For 7 crystals of space group F-43m, the net spin moments per atom were calculated with WC, using Quantum ESPRESSO 7.5. The table collects the results. The structures used here come from an earlier relaxation with r2SCAN. The column of mean atomic masses is derived from the formulas rather than computed.

```json
[
  {"crystal": "SrNiWPbO6", "net moment per atom (μB)": 0.20, "mean atomic mass (u)": 63.33},
  {"crystal": "Fe2IrSn", "net moment per atom (μB)": 1.35, "mean atomic mass (u)": 105.66},
  {"crystal": "Fe2RuSn", "net moment per atom (μB)": 1.32, "mean atomic mass (u)": 82.87},
  {"crystal": "Fe2NiSn", "net moment per atom (μB)": 1.30, "mean atomic mass (u)": 72.27},
  {"crystal": "Fe2PtSn", "net moment per atom (μB)": 1.37, "mean atomic mass (u)": 106.37},
  {"crystal": "Fe2CoSn", "net moment per atom (μB)": 1.39, "mean atomic mass (u)": 72.33},
  {"crystal": "Mn2AlCo", "net moment per atom (μB)": 1.81, "mean atomic mass (u)": 48.95}
]
```

The largest net spin moment per atom belongs to Mn2AlCo (1.81 μB), the smallest net spin moment per atom to SrNiWPbO6 (0.20 μB). Knowing the net spin moment per atom of a crystal here says little about its mean atomic mass.